# Calculated volume per atom, density and transverse speed of sound of crystals that contain magnesium

The table lists the calculated volume per atom, density and transverse speed of sound of 17 crystals that contain magnesium, obtained with MACE-MPA-0 in MACE.

| crystal | structure | volume per atom (Å³) | density (g/cm³) | transverse speed of sound (km/s) |
|---|---|---|---|---|
| MgGeSbAs | P1 | 28.792 | 4.23 | 1.5 |
| La3Mg | Cu3Au type | 34.010 | 5.38 | 1.7 |
| MgScSe2I | I-4m2 | 30.291 | 3.88 | 1.8 |
| MgCu5O6 | P3m1 | 11.702 | 5.18 | 1.9 |
| Li2LuMg | Heusler | 22.244 | 3.98 | 2.0 |
| MgZnCdTeSe2 | Cmc2_1 | 29.005 | 4.65 | 2.0 |
| MgCd2CoO4 | Cm | 14.549 | 5.31 | 2.1 |
| Mg2CdSe2S | Imm2 | 26.810 | 3.62 | 2.1 |
| MgZn5TeSe3S2 | Pm | 24.012 | 4.49 | 2.2 |
| MgZn6CdO8 | Cm | 12.879 | 5.29 | 2.6 |
| Mg4CdS5 | R3m | 23.803 | 2.58 | 2.7 |
| Li6MgCl8 | Fm-3m | 18.669 | 2.07 | 3.0 |
| Ba2MgTeO6 | Fm-3m | 14.036 | 6.18 | 3.2 |
| Mg2Zn3O5 | R3m | 12.333 | 4.37 | 3.2 |
| CaMgNb2P4 | P4/mmm | 18.255 | 4.25 | 3.5 |
| Mg4Zn3O7 | R3m | 9.879 | 4.87 | 4.1 |
| MgSc2GeO6 | P2_1/c | 10.339 | 4.54 | 4.4 |

The transverse speed of sound ranges from 1.5 km/s for MgGeSbAs to 4.4 km/s for MgSc2GeO6. Transverse speed of sound and volume per atom tend to move in opposite directions, a higher transverse speed of sound mostly going with a smaller volume per atom. Mg4CdS5 departs from this: its transverse speed of sound is higher than that of MgCu5O6 (2.7 km/s against 1.9 km/s), yet its volume per atom is larger (23.803 Å³ against 11.702 Å³). The mean transverse speed of sound is 3.1 km/s for the 7 crystals that contain oxygen and 2.2 km/s for the remainder.